## Densities of states near the Fermi level across crystals of space group Imm2 that contain antimony

For 6 crystals of space group Imm2 that contain antimony, the densities of states near the Fermi level were calculated with r2SCAN. The calculations were run in VASP, and the results are collected in the table below. The crystal structures had been relaxed with PBEsol before these calculations. The mean atomic mass is not a calculated result. It follows directly from the chemical formula.

| crystal | DOS within 0.2 eV of the Fermi level (states/eV per atom) | mean atomic mass (u) |
|---|---|---|
| BiSb3Te4Se2 | 0.575 | 124.26 |
| In2BSb3 | 0.053 | 100.95 |
| Ga2BSb2As | 0.066 | 78.12 |
| AlIn2SbN2 | 0.194 | 67.73 |
| Ga2InSbN2 | 0.161 | 67.34 |
| Al2Ga3Sb3N2 | 0.137 | 65.64 |

The density of states near the Fermi level does not follow the mean atomic mass in any evident way. The density of states near the Fermi level ranges from 0.053 states/eV per atom for In2BSb3 to 0.575 states/eV per atom for BiSb3Te4Se2.